Runs with PBEsol+U in SIESTA give the maximum gap near the Fermi level and maximum atomic spin moment of 8 point defects in crystals that contain titanium shown below. All structures were relaxed with r2SCAN before these calculations.

```
crystal      crystal structure                                      defect  max. gap near the Fermi level (eV)  max. spin moment of an atom (μB)
TiSiO4                   F-43m                  Nb-doped, cell of 24 atoms                                 4.0                               0.5
TiO2                      Pbcn                                    12.5% Ga                                 2.7                               0.2
BaTiSi3O9                P-6c2           Li interstitial, cell of 29 atoms                                 2.7                               0.9
CaTiGeO5                  C2/c                  Ta-doped, cell of 32 atoms                                 2.6                               0.7
HfTi4Pb5O15                 Cm  Pb vacancy (site 4 of 5), cell of 24 atoms                                 2.6                               0.0
SrCaTi2O6                I-42m                Ti vacancy, cell of 39 atoms                                 2.4                               0.4
PbTiO3                    P4mm                  Cr-doped, cell of 40 atoms                                 1.7                               2.4
ZrHfTi2O8                 Cmm2                  Bi-doped, cell of 48 atoms                                 1.6                               0.2
```

Sorted by maximum atomic spin moment, the crystals show no clear pattern in maximum gap near the Fermi level. Of all entries, Bi-doped ZrHfTi2O8 shows the smallest maximum gap near the Fermi level, 1.6 eV, and Nb-doped TiSiO4 the largest maximum gap near the Fermi level, 4.0 eV.